For 7 crystals that contain palladium, we calculated the density of states near the Fermi level, net spin moment per atom and Fermi velocity with revPBE, using SIESTA. The results are collected in the table that follows. The atomic positions and cell shapes come from an earlier relaxation with PBE, a different method from the one used for the values themselves.

| crystal | structure | DOS within 0.2 eV of the Fermi level (states/eV per atom) | net moment per atom (μB) | mean Fermi velocity (×10⁵ m/s) |
|---|---|---|---|---|
| CoNiPd2 | Cm | 1.2 | 0.829 | 2.505 |
| VPd2Pb | Heusler | 1.0 | 0.632 | 2.907 |
| CoPd2Pt | Cm | 1.1 | 0.738 | 2.912 |
| FeCoPd2 | Cm | 0.8 | 1.388 | 3.179 |
| MnCoPd2 | Cm | 0.7 | 1.588 | 3.274 |
| FePd | R-3m | 0.9 | 1.621 | 3.666 |
| FePdPt | P3m1 | 0.8 | 1.236 | 4.590 |

Of all the crystals in the table, CoNiPd2 has the highest density of states near the Fermi level, at 1.2 states/eV per atom, and MnCoPd2 has the lowest, at 0.7 states/eV per atom. The Fermi velocity and the density of states near the Fermi level are broadly linked in an inverse way, in that crystals with a higher Fermi velocity mostly show a lower density of states near the Fermi level. The tendency does not hold everywhere. Compared with FeCoPd2, FePd has a higher Fermi velocity (3.666 ×10⁵ m/s against 3.179 ×10⁵ m/s) but a higher density of states near the Fermi level (0.9 states/eV per atom against 0.8 states/eV per atom). Of the crystals in the table, 3 contain iron. Their mean density of states near the Fermi level is 0.8 states/eV per atom, against 1.0 states/eV per atom for the others.